Computed electron affinity, ionisation energy and band gap for films with (11-20) faces

The table holds 7 films with (11-20) faces with their electron affinity, ionisation energy and band gap, all calculated with PBEsol using Quantum ESPRESSO 7.5.

\begin{tabular}{lrrrrr}
\hline
crystal & crystal structure & film & electron affinity (eV) & ionisation energy (eV) & band gap (eV) \\
\hline
Na2HCl(11-20) & – & 7 Å, Cl at the surface & 1.46 & 4.79 & 3.33 \\
Sc2Ga5In3N10(11-20) & – & 8 Å, Sc at the surface & 2.97 & 4.37 & 1.40 \\
Zn2Cd2SeS3(11-20) & – & 8 Å, Se at the surface & 3.94 & 6.03 & 2.09 \\
MgTiBi2O6(11-20) & R-3 & 8.5 Å & 3.94 & 5.59 & 1.65 \\
AlGa4Sb2As3(11-20) & R3m & 8.3 Å & 4.09 & 4.85 & 0.76 \\
In2AsN(11-20) & P3m1 & 5.8 Å & 4.63 & 4.97 & 0.34 \\
Si3SnC4(11-20) & P3m1 & 8.0 Å & 4.73 & 5.03 & 0.29 \\
\hline
\end{tabular}

On the whole the band gap falls as the electron affinity rises, with some exceptions. Compare Zn2Cd2SeS3(11-20) and Sc2Ga5In3N10(11-20). The electron affinity of Zn2Cd2SeS3(11-20) is larger (3.94 eV against 2.97 eV), and still its band gap is larger (2.09 eV against 1.40 eV). Of all rows, Na2HCl(11-20) shows the largest band gap, at 3.33 eV. The smallest band gap belongs to Si3SnC4(11-20), at 0.29 eV.